# Mean nearest-neighbour distance and density: values for crystals that contain iridium

Calculations with SevenNet-0 in SevenNet supplied the mean nearest-neighbour distance and density shown below for 10 crystals that contain iridium. The mean atomic mass requires no calculation beyond the formula itself.

| crystal | structure | mean atomic mass (u) | mean nearest-neighbour distance (Å) | density (g/cm³) |
|---|---|---|---|---|
| Co5Ir3 | Fmm2 | 109 | 2.52 | 14.784 |
| PtIrSiGe | Pmn2_1 | 122 | 2.45 | 12.965 |
| CuIr2S4 | spinel | 82 | 2.35 | 7.793 |
| Ni2PdIrSi4 | Pm | 66 | 2.35 | 8.076 |
| Au2PtIr | P-6m2 | 195 | 2.82 | 19.838 |
| Li2GaIr | F-43m | 69 | 2.60 | 8.510 |
| EuIr2Ge2 | I4/mmm | 136 | 2.64 | 11.989 |
| Al5CoNi2CuIr | Pm | 57 | 2.49 | 7.414 |
| ZrIrP2 | P4/nmm | 86 | 2.56 | 8.939 |
| IrMo | Pmma | 144 | 2.74 | 15.911 |

On the whole, the mean atomic mass is higher where the mean nearest-neighbour distance is larger. The tendency does not hold for Li2GaIr and PtIrSiGe. With a mean nearest-neighbour distance of 2.60 Å, Li2GaIr exceeds PtIrSiGe (2.45 Å), while its mean atomic mass of 69 u is lower than the 122 u of PtIrSiGe.